**Table: change in volume per atom, substitution energy and density of states near the Fermi level of point defects in crystals that contain scandium**

Calculated values of change in volume per atom, substitution energy and density of states near the Fermi level for 7 point defects in crystals that contain scandium are given below. All runs used r2SCAN in the unnamed code.

| crystal | crystal structure | defect | change in volume (%) | substitution energy (eV) | DOS within 0.4 eV of the Fermi level (states/eV per atom) |
|---|---|---|---|---|---|
| ScTaC2 | R-3m | S-doped, cell of 28 atoms | 3.2 | -1.1 | 0.141 |
| Sc3GeN2 | P6_3/mmc | C-doped, cell of 36 atoms | 1.1 | 2.6 | 0.212 |
| Sc4Ir7Si6 | Im-3m | Hf-doped, cell of 34 atoms | 0.0 | 0.2 | 0.392 |
| ScNi2 | cubic Laves | Hf-doped, cell of 24 atoms | 0.0 | 0.1 | 0.742 |
| Sc3InN | Pm-3m | Ge-doped, cell of 35 atoms | -1.1 | -0.1 | 0.471 |
| Sc5Ge3 | P6_3/mcm | Ti-doped, cell of 32 atoms | -1.2 | 0.6 | 0.626 |
| Sc2C | CdI2 type | Ta-doped, cell of 27 atoms | -2.0 | 0.3 | 0.763 |

The change in volume per atom was largest for S-doped ScTaC2 (3.2 %) and smallest for Ta-doped Sc2C (-2.0 %). In most cases, a crystal with a higher density of states near the Fermi level showed a smaller change in volume per atom. One case ran the other way: Hf-doped ScNi2, with the higher density of states near the Fermi level (0.742 states/eV per atom against 0.471 states/eV per atom for Ge-doped Sc3InN), had a change in volume per atom of 0.0 %, larger than the -1.1 % of Ge-doped Sc3InN.